Listed below are 16 crystals of space group P6_3/mmc together with their Poisson's ratio and c-axis thermal expansion coefficient at 300 K, as calculated in Quantum ESPRESSO at the PBEsol level.

| crystal | Poisson's ratio | c-axis thermal expansion coefficient at 300 K (×10⁻⁶/K) |
|---|---|---|
| CuScO2 | 0.358 | -3.4 |
| NaNbSe2 | 0.240 | 18.9 |
| BaAuSb | 0.260 | 19.3 |
| CaSe | 0.371 | 13.4 |
| AlCuO2 | 0.304 | 1.2 |
| RbAuTe | 0.304 | 50.2 |
| La | 0.221 | 18.5 |
| KNbO2 | 0.237 | 12.5 |
| K3P | 0.304 | 34.0 |
| Na3P | 0.255 | 19.1 |
| KZnAs | 0.211 | 45.1 |
| LiO | 0.220 | 21.5 |
| NaNbS2 | 0.238 | 16.9 |
| Na3As | 0.251 | 19.0 |
| SrAuSb | 0.264 | 20.4 |
| Na3Sb | 0.240 | 17.1 |

Knowing the Poisson's ratio of a crystal here tells us little about its c-axis thermal expansion coefficient at 300 K.